Computed band gap, volume per atom and effective electron mass for a set of crystals of space group Amm2

Calculated values of band gap, volume per atom and effective electron mass are reported here for 16 crystals of space group Amm2. They were obtained with VASP at the HSE06 level.

```
crystal        band gap (eV)  volume per atom (Å³)  electron mass (mₑ)
ZnCd3TeSe2S            0.913                  28.0               0.124
ZnCd3Te3S              0.874                  31.1               0.126
Zn4AlGaAg2Se8          1.972                  24.0               0.135
Mg3ZnTeSe2S            1.842                  26.2               0.206
AlIn3O4                2.262                  16.7               0.225
HfCd2Cu4SnS8           1.695                  21.5               0.233
B8SbAsP6               1.722                  12.5               0.292
Al3InP4                2.078                  21.7               0.322
Al3BP4                 1.658                  18.1               0.489
VTlF8                  3.186                  13.6               0.552
Li8SnPbO8              3.579                  10.7               0.583
Li8GeSnO8              5.118                  10.0               0.587
Li8SiSnO8              5.299                   9.7               0.654
Li8ZrSnO8              5.042                  10.5               0.671
Li8TiSnO8              5.285                  10.2               0.724
Al3InO4                3.099                  14.0               0.912
```

Crystals with a larger volume per atom generally have a smaller band gap, although the trend is not without exceptions. The trend does not hold for Zn4AlGaAg2Se8 and Al3BP4. The volume per atom is larger for Zn4AlGaAg2Se8 (24.0 Å³) than for Al3BP4 (18.1 Å³), but the band gap of Zn4AlGaAg2Se8, 1.972 eV, is larger than the 1.658 eV of Al3BP4. A comparison of AlIn3O4 with B8SbAsP6 gives a further counter-example. Despite its larger volume per atom (16.7 Å³, against 12.5 Å³ for B8SbAsP6), AlIn3O4 shows a band gap of 2.262 eV, which is larger than the value of 1.722 eV obtained for B8SbAsP6. Averaged over the 5 crystals that contain lithium, the band gap is 4.865 eV. For the other crystals the average is 1.936 eV. The band gap ranges from 0.874 eV for ZnCd3Te3S to 5.299 eV for Li8SiSnO8.

These results do not establish that every crystal considered can be produced, and a number of them remain purely hypothetical.